Maximum atomic spin moment and maximum shift of a host atom of point defects in crystals that contain gallium

The table below lists the maximum atomic spin moment and maximum shift of a host atom of 7 point defects in crystals that contain gallium, calculated with PBEsol in VASP.

| crystal | crystal structure | defect | max. spin moment of an atom (μB) | max. shift of a host atom (Å) |
|---|---|---|---|---|
| Ga2O3 | R-3c | Ga vacancy, cell of 39 atoms | 0.375 | 0.3 |
| Eu2Al3Ga | R-3m | Ga-on-Al antisite, cell of 24 atoms | 6.529 | 0.0 |
| AlGa2N3 | Cm | Ga vacancy (site 4 of 4), cell of 23 atoms | 0.486 | 0.2 |
| AlGaIn2O6 | Cm | In vacancy (6-fold site), cell of 29 atoms | 0.537 | 0.4 |
| AlGa2InO6 | Cm | Ga vacancy (4-fold site), cell of 29 atoms | 0.563 | 0.3 |
| VGaC2 | R3m | V-on-Ga antisite, cell of 28 atoms | 0.002 | 0.1 |
| Ga2InN3 | P6_3mc | In vacancy, cell of 35 atoms | 0.489 | 0.2 |

The In vacancy in AlGaIn2O6 shows the largest maximum shift of a host atom in the table (0.4 Å), while the smallest belongs to the Ga-on-Al antisite in Eu2Al3Ga (0.0 Å). In this table, the maximum shift of a host atom and the maximum atomic spin moment show no clear relation to each other. Among the 3 crystals that contain oxygen, the maximum shift of a host atom averages 0.3 Å, while the others average 0.1 Å.